Table of density and volume per atom for crystals that contain lead

Using VASP 6.6.1 and SCAN, we calculated the density and volume per atom for 17 crystals that contain lead, and the table shows the results. The average atomic mass comes from the chemical formula rather than from the calculations.

| crystal | structure | density (g/cm³) | mean atomic mass (u) | volume per atom (Å³) |
|---|---|---|---|---|
| PbGeO3 | cubic perovskite | 9.669 | 66 | 11.260 |
| SnPb2SeS2 | I4/mmm | 7.067 | 113 | 26.483 |
| CaTiPb2O6 | P4mm | 7.107 | 60 | 13.980 |
| Zn2PbAsP | P4mm | 6.361 | 89 | 23.175 |
| BaTi2PbO6 | Amm2 | 6.999 | 54 | 12.723 |
| CaZrPb2O6 | P4mm | 7.165 | 64 | 14.872 |
| Sn3PbTe4 | Pm-3m | 6.889 | 134 | 32.351 |
| Li2SnPb | P4/mmm | 6.763 | 85 | 20.859 |
| Sn2Pb | antifluorite | 7.327 | 148 | 33.588 |
| HfTiPb2O6 | P4mm | 9.194 | 74 | 13.307 |
| SnPb3Se4 | Cmmm | 7.665 | 132 | 28.601 |
| Ge5Pb | P2_1 | 6.794 | 95 | 23.234 |
| SnPbSe2 | R-3m | 7.152 | 121 | 28.087 |
| TlPb | R-3m | 11.397 | 206 | 29.984 |
| CaHfPb2O6 | P4mm | 8.302 | 73 | 14.581 |
| CdPbS2 | R3m | 5.396 | 96 | 29.522 |
| Li2PbO2 | C2/c | 5.928 | 51 | 14.180 |

Of all the crystals here, Sn2Pb has the largest volume per atom (33.588 Å³) and PbGeO3 the smallest (11.260 Å³). There is a clear tendency here for a larger volume per atom to come with a higher mean atomic mass. The trend does not hold for Li2PbO2 and PbGeO3. With 14.180 Å³ against 11.260 Å³, Li2PbO2 is the one whose volume per atom is larger, but its mean atomic mass is lower (51 u against 66 u). CaZrPb2O6 and HfTiPb2O6 break the pattern too: CaZrPb2O6 has the larger volume per atom (14.872 Å³ against 13.307 Å³), yet its mean atomic mass is lower than that of HfTiPb2O6 (64 u against 74 u). Averaged over the 7 crystals that contain oxygen, the volume per atom is 13.558 Å³. Averaged over all the others, it is 27.588 Å³.